The band gaps shown in the table for 11 crystals that contain sulfur are not measured but computed, using PBEsol+D3(BJ) as implemented in GPAW. The structures used here were not relaxed with the same method but had been relaxed beforehand with HSE06. Mean atomic mass is included for comparison, but it comes from the formula and not from the calculations.

```
crystal,structure,band gap (eV),mean atomic mass (u)
ZnS,wurtzite,2.0,48.72
SrS2,Immm,0.6,50.58
Ag2GeTeS2,Imm2,0.0,80.02
Cu2SiS3,Cc,1.3,41.89
BaS2,Immm,0.9,67.15
Cu2ZnSnS4,I-4,0.2,54.93
Mg3ZnS4,P-43m,2.8,33.32
SrAlGaS4,P4/nbm,2.5,44.65
SnSeS,I2_12_12_1,1.6,76.58
Mg3ZnSe2S2,Cmm2,2.2,45.04
MgCdS2,P3m1,1.8,50.21
```

Of all the crystals in the table, Mg3ZnS4 has the largest band gap, at 2.8 eV, whereas Ag2GeTeS2 has the smallest band gap, at 0.0 eV. Crystals with a higher mean atomic mass tend to have a smaller band gap, although this is a tendency rather than a strict rule.

Compare ZnS with Cu2SiS3: ZnS has the higher mean atomic mass, 48.72 u against 41.89 u, while its band gap of 2.0 eV is larger than the 1.3 eV of Cu2SiS3. Although SrS2 and MgCdS2 hardly differ in mean atomic mass (50.58 u and 50.21 u), they are clearly apart in band gap, the values being 0.6 eV for SrS2 and 1.8 eV for MgCdS2. If we separate out the 3 crystals that contain magnesium, their mean band gap is 2.3 eV, while the others average 1.1 eV.